**Crystals of space group Cmmm that contain boron: calculated density and volume per atom**

This table collects our PBEsol results for the density and volume per atom of 8 crystals of space group Cmmm that contain boron. We run all calculations in the unnamed code.

```
crystal     density (g/cm³)  volume per atom (Å³)
ThMoB4                 9.24                  11.1
ThYNi4B4C2             7.89                  10.9
ThReB4                11.70                  10.9
ThVB4                  8.44                  10.7
Ta5B6                 13.91                  10.5
LuAlB4                 7.05                   9.6
AlFe2B2                6.00                   8.9
Mn2AlB2                5.96                   8.8
```

Sorting the rows by density shows that the volume per atom mostly grows along with it, so a higher density tends to mean a larger volume per atom. Ta5B6 and ThYNi4B4C2 go against this tendency. The density of Ta5B6 is higher (13.91 g/cm³ against 7.89 g/cm³), yet its volume per atom is smaller (10.5 Å³ against 10.9 Å³). The density in g/cm³ is 1.6605 times the mean atomic mass in u divided by the volume per atom in Å³. For the remaining crystals the mean density is 10.24 g/cm³, while for the 3 that contain aluminium it is 6.34 g/cm³.